### Point defects in crystals that contain silicon: density of states near the Fermi level and outward shift of the neighbours

For this part of the report we calculated the density of states near the Fermi level and outward shift of the neighbours of 8 point defects in crystals that contain silicon using PBE in VASP, and the results are collected in the table.

| crystal | crystal structure | defect | DOS within 0.4 eV of the Fermi level (states/eV per atom) | mean outward shift of neighbours (Å) |
|---|---|---|---|---|
| TaSi3C4 | P3m1 | Si vacancy (site 2 of 3), cell of 31 atoms | 0.28 | 0.198 |
| V6Ni16Si7 | Fm-3m | Ni-on-Si antisite (site 2 of 2), cell of 29 atoms | 0.99 | 0.017 |
| LiYAlSi2 | Imm2 | Al vacancy, cell of 34 atoms | 0.44 | -0.062 |
| WSiGe2O8 | Immm | Si-on-Ge antisite, cell of 24 atoms | 0.23 | -0.095 |
| Si2Ge2SnC | Imm2 | Ge-on-Sn antisite, cell of 30 atoms | 0.22 | -0.149 |
| La2MnFeSi2 | P-4m2 | Mn vacancy, cell of 23 atoms | 0.92 | -0.237 |
| Si2GeC | Pmm2 | C-on-Si antisite (next to 2 Ge and 2 Si), cell of 32 atoms | 0.11 | -0.288 |
| Si3Ge2Sn2C3 | P3m1 | C-on-Si antisite (site 3 of 3), cell of 30 atoms | 0.10 | -0.316 |

Of all the crystals in the table, the Ni-on-Si antisite in V6Ni16Si7 has the highest density of states near the Fermi level (0.99 states/eV per atom) and the C-on-Si antisite in Si3Ge2Sn2C3 the lowest (0.10 states/eV per atom). Crystals with a larger outward shift of the neighbours mostly also have a higher density of states near the Fermi level. One case that goes against this is the Si vacancy in TaSi3C4 compared with the Mn vacancy in La2MnFeSi2. With an outward shift of the neighbours of 0.198 Å against -0.237 Å, the Si vacancy in TaSi3C4 has the larger outward shift of the neighbours, but its density of states near the Fermi level of 0.28 states/eV per atom is lower than the 0.92 states/eV per atom of the Mn vacancy in La2MnFeSi2. The 4 crystals that contain germanium have a mean density of states near the Fermi level of 0.17 states/eV per atom, compared with 0.66 states/eV per atom for the others.